Crystals of space group Pm that contain selenium: lattice parameter b and lattice parameter a

For 14 crystals of space group Pm that contain selenium, the table gives the lattice parameter b and lattice parameter a as calculated with optB88-vdW using CP2K. The mean atomic mass is not a calculated result but follows from the formula. Such calculations leave open whether all of these crystals can be made. Several are known only on paper.

\begin{tabular}{lrrr}
\hline
crystal & mean atomic mass (u) & b (Å) & a (Å) \\
\hline
Pb4TeSe2S & 143.3 & 4.4435 & 4.50 \\
Ge2Sn2TeSe2S & 87.5 & 4.1029 & 4.84 \\
Zr3WTe7Se & 119.1 & 3.8634 & 6.73 \\
PtSn3Se3S5 & 79.0 & 3.7733 & 6.54 \\
TiNbTe2Se2 & 92.3 & 3.6608 & 6.36 \\
Ta3WTe7Se & 141.6 & 3.5992 & 6.57 \\
WMo3Te7Se & 120.3 & 3.5571 & 6.32 \\
ReW3Te6Se2 & 138.4 & 3.5136 & 6.23 \\
NbW3Te6Se2 & 130.7 & 3.5120 & 6.34 \\
W3MoTe6Se2 & 130.9 & 3.5077 & 6.26 \\
W4Te5Se3 & 134.2 & 3.4964 & 6.20 \\
Hf3WSe3S5 & 93.0 & 3.4790 & 6.07 \\
Ta2W2TeSe7 & 117.5 & 3.4494 & 5.97 \\
Re2W2TeSe7 & 118.4 & 3.3177 & 5.86 \\
\hline
\end{tabular}

Of the crystals listed, Pb4TeSe2S has the largest lattice parameter b, at 4.4435 Å, and Re2W2TeSe7 the smallest, at 3.3177 Å. The lattice parameter b and the lattice parameter a vary here without a clear connection. A mean lattice parameter b of 3.5295 Å holds for the 10 crystals that contain tungsten, and one of 3.9951 Å for the others.